**Results for crystals that contain platinum: maximum atomic spin moment and mean nearest-neighbour distance**

The following table gives calculated values of the maximum atomic spin moment and mean nearest-neighbour distance for 7 crystals that contain platinum. All calculations were carried out with PBE in the unnamed plane-wave code.

| crystal | max. spin moment of an atom (μB) | mean nearest-neighbour distance (Å) |
|---|---|---|
| Mn3Fe2CoPt2 (C2/m) | 3.229 | 2.5960 |
| Ni2Pt (I4/mmm) | 0.746 | 2.5314 |
| FeNi6Pt (P4/mmm) | 2.872 | 2.5047 |
| Mn3Fe4Pt (P4/mmm) | 2.260 | 2.4633 |
| Co3NiPtSi5 (P4mm) | 0.629 | 2.4469 |
| VCrCd2Pt2 (R3m) | 3.508 | 2.6671 |
| MnCoNiPt (P4/mmm) | 3.030 | 2.5390 |

The values of the maximum atomic spin moment spanned the range between Co3NiPtSi5, with 0.629 μB, and VCrCd2Pt2, with 3.508 μB. The mean nearest-neighbour distance and the maximum atomic spin moment went largely together: a larger mean nearest-neighbour distance usually came with a larger maximum atomic spin moment.

This did not hold for Ni2Pt and FeNi6Pt. The mean nearest-neighbour distance of Ni2Pt was larger (2.5314 Å against 2.5047 Å), while its maximum atomic spin moment was smaller (0.746 μB against 2.872 μB). The mean nearest-neighbour distance of Ni2Pt, 2.5314 Å, lay close to that of MnCoNiPt, 2.5390 Å. Their maximum atomic spin moment, on the other hand, was clearly different: 0.746 μB against 3.030 μB. Splitting the table into the 4 crystals that contain nickel and the rest gave mean values of the maximum atomic spin moment of 1.819 μB and 2.999 μB, respectively.